Here you find 10 crystals of space group R3. For each of them, the elastic constant C12, birefringence, static permittivity and maximum zone-centre phonon frequency without LO shift were calculated with PBE in VASP 6.6.1, and the table shows the results.

| crystal | C12 (GPa) | birefringence, extraordinary less ordinary index | static relative permittivity | max. phonon at Γ, no LO shift (cm⁻¹) |
|---|---|---|---|---|
| LaGa2BiO6 | 120 | -0.0783 | 42.8 | 646 |
| Mg2SiSnO6 | 127 | -0.1121 | 11.2 | 675 |
| Si3Ge3N8 | 134 | 0.0121 | 10.5 | 882 |
| Li2NbPO6 | 123 | -0.3764 | 16.7 | 775 |
| LiNbMoO6 | 21 | -0.1345 | 30.7 | 920 |
| Al3GaS6 | 69 | 0.0405 | 18.7 | 385 |
| Hf3Si3N8 | 119 | -0.0826 | 20.7 | 897 |
| Mg2ZrGeO6 | 127 | 0.0302 | 15.6 | 657 |
| LaY2ScO6 | 124 | -0.0657 | 21.8 | 569 |
| Al5GaN6 | 125 | 0.0474 | 9.0 | 703 |

The highest elastic constant C12 in the table belongs to Si3Ge3N8 and the lowest elastic constant C12 to LiNbMoO6. In most cases, the crystals whose static permittivity is higher are those whose elastic constant C12 is lower. Not every pair fits. Take LaGa2BiO6 (static permittivity 42.8, elastic constant C12 120 GPa) and Al3GaS6 (static permittivity 18.7, elastic constant C12 69 GPa): LaGa2BiO6 has the higher static permittivity, yet its elastic constant C12 is higher. Whether all of these crystals can be made is not something these calculations can show. Some exist only as computed structures.